### Comparing band gap and electron affinity across films that contain magnesium

In this section we compare 8 films that contain magnesium. With PBE+D3(BJ) in VASP 6.6.1, we calculate their band gap and electron affinity, which the table lists. The calculations use crystal structures that we relax beforehand with PBE.

```
crystal,crystal structure,film,band gap (eV),electron affinity (eV)
MgO(110),rock salt,22.5 Å,2.115,2.54
BaMgAg2O4(001),–,"9 Å, Mg at the surface",0.553,4.54
SrMgF4(010),Cmc2_1,22.1 Å,6.313,1.61
MgSiO3(100),C2/m,12.6 Å,4.449,3.25
MgZnO2(11-20),R-3m,9.1 Å,1.067,3.79
MgCdS2(11-20),P3m1,8.2 Å,2.486,3.85
MgZn2O3(11-20),P3m1,4.9 Å,1.907,3.75
MgCdSe2(11-20),P3m1,8.6 Å,2.060,4.01
```

Most crystals follow one pattern here: the larger the band gap, the smaller the electron affinity. Compared with MgZn2O3(11-20), MgCdS2(11-20) goes against the trend. It has a larger band gap, 2.486 eV instead of 1.907 eV, and still its electron affinity of 3.85 eV is larger than the 3.75 eV of MgZn2O3(11-20).

The mean band gap is 2.018 eV for the 5 crystals that contain oxygen, compared with 3.620 eV for the rest of the table. At 6.313 eV, the band gap of SrMgF4(010) is the largest band gap in the table. The smallest band gap belongs to BaMgAg2O4(001), with 0.553 eV.